Computed minimum direct gaps for crystals that contain zinc

Below are 11 crystals that contain zinc. The minimum direct gaps in the table come from MS2 calculations run in GPAW. Before these calculations, the structures had been relaxed with PBEsol. The mean atomic mass follows from the formula alone and was not computed.

```
crystal            mean atomic mass (u)  minimum direct gap (eV)
MgZn3O4 (Pm-3m)                   35.56                      2.7
MgZn3O4 (P-43m)                   35.56                      1.3
MgZn2CdO4 (Pm)                    41.43                      0.8
ZnGeN2 (Pna2_1)                   41.51                      1.9
ZnWO4 (F-43m)                     52.20                      5.3
Ba2ZnTeO6 (Fm-3m)                 56.36                      1.2
ZnCdSe2 (P-4m2)                   83.93                      1.2
ZnTe (P6_222)                     96.49                      0.8
Zn3Sn2Te4Se (Cm)                 102.29                      0.5
ZnCd2Te2Se (P3m1)                104.06                      0.4
ZnCd2Te3 (I-4m2)                 112.17                      1.1
```

The extremes of the minimum direct gap are ZnWO4 at 5.3 eV and ZnCd2Te2Se at 0.4 eV. There is a tendency for the minimum direct gap to be smaller where the mean atomic mass is higher. Compare ZnWO4 with MgZn3O4 (P-43m): at 52.20 u against 35.56 u, the mean atomic mass of ZnWO4 is higher, while its minimum direct gap of 5.3 eV is larger than the 1.3 eV of MgZn3O4 (P-43m). The comparison of Ba2ZnTeO6 with MgZn2CdO4 likewise goes against the trend. The mean atomic mass of Ba2ZnTeO6 is higher (56.36 u vs. 41.43 u), yet the minimum direct gap of Ba2ZnTeO6 is larger (1.2 eV vs. 0.8 eV).